# Calculated minimum optical phonon frequency and elastic constant C44 of crystals that contain gallium

Here we look at 7 crystals that contain gallium. Their minimum optical phonon frequency and elastic constant C44 were calculated with PBEsol, using the unnamed code, and are collected in the table.

| crystal | structure | min. optical phonon at Γ (cm⁻¹) | C44 (GPa) |
|---|---|---|---|
| GaIn2Sb3 | I-4m2 | 37.2 | 29.56 |
| GaFe6Ge2 | P-62m | 37.6 | 40.39 |
| CaZn3Ga | I4mm | 69.3 | 31.12 |
| GaBP2 | R3m | 123.7 | 73.26 |
| LaAl2GaO6 | R3 | 128.8 | 73.21 |
| Ti2GaPt2Sb | I-42d | 92.7 | 72.87 |
| CaGaInTe4 | I-4 | 51.9 | 11.99 |

On the whole, a higher minimum optical phonon frequency goes with a higher elastic constant C44 in this table. A case that runs against it is CaZn3Ga, whose minimum optical phonon frequency of 69.3 cm⁻¹ exceeds the 37.6 cm⁻¹ of GaFe6Ge2, while its elastic constant C44 of 31.12 GPa is lower than the value for GaFe6Ge2, 40.39 GPa. In this set, no crystal has a minimum optical phonon frequency above that of LaAl2GaO6 (128.8 cm⁻¹), and none has one below that of GaIn2Sb3 (37.2 cm⁻¹).